### Computed minimum direct gaps for crystals of the CdI2 type

Calculations with LDA in FLEUR gave the minimum direct gaps of 6 crystals of the CdI2 type, which are listed in the table. The geometries came from an earlier relaxation with HSE06+D3. The mean atomic mass in the table was not a calculated result but followed from the formula.

| crystal | minimum direct gap (eV) | mean atomic mass (u) |
|---|---|---|
| HfS2 | 1.744 | 80.9 |
| SnSe2 | 1.063 | 92.2 |
| HfSe2 | 1.312 | 112.1 |
| PtS2 | 0.794 | 86.4 |
| SiS2 | 1.854 | 30.7 |
| SnS2 | 1.764 | 60.9 |

Across the table, the minimum direct gap ranged from 0.794 eV for PtS2 to 1.854 eV for SiS2. In general, the mean atomic mass was lower where the minimum direct gap was larger. HfSe2 and PtS2 went against this tendency. HfSe2 had the larger minimum direct gap (1.312 eV against 0.794 eV), yet its mean atomic mass (112.1 u) was higher than that of PtS2 (86.4 u).